# Crystals that contain tungsten: formation energy and mean nearest-neighbour distance

This table gives calculated values of formation energy and mean nearest-neighbour distance for 12 crystals that contain tungsten. The calculations were done with PBE in GPAW. The mean atomic mass in the table is not a result of the calculations. It follows directly from the chemical formula.

```
crystal,formation energy (eV/atom),mean atomic mass (u),mean nearest-neighbour distance (Å)
Ta2PtWSi3Ge (Pm),-0.14,112.2,2.5224
ZrTa4WC6 (P3m1),-0.58,89.2,2.2321
Ti6VW3Si6 (P312),-0.62,66.1,2.5448
W4BTe (I-4m2),1.21,145.6,2.3434
WMoC2 (P3m1),0.39,76.0,1.9808
MgCdW2O6 (R3),-1.71,60.0,2.0499
NbAlW2 (Heusler),0.14,121.9,2.7625
W2MoSi4Ge2 (C2),-0.17,80.1,2.5872
Na2WSe4 (P-62m),-0.54,78.0,2.6656
TaWO4 (Cmmm),-2.17,71.5,2.0109
WB2 (P6_3/mmc),-0.34,68.5,1.9416
VWMo2Si8 (I-4m2),-0.43,54.3,2.5885
```

The mean nearest-neighbour distance ranges from 1.9416 Å for WB2 up to 2.7625 Å for NbAlW2. In this table, the mean atomic mass and the mean nearest-neighbour distance show no clear relation to each other.

It is worth remembering that not all of these crystals need to be makeable, and calculations of this kind cannot tell us which are. Some exist only on paper.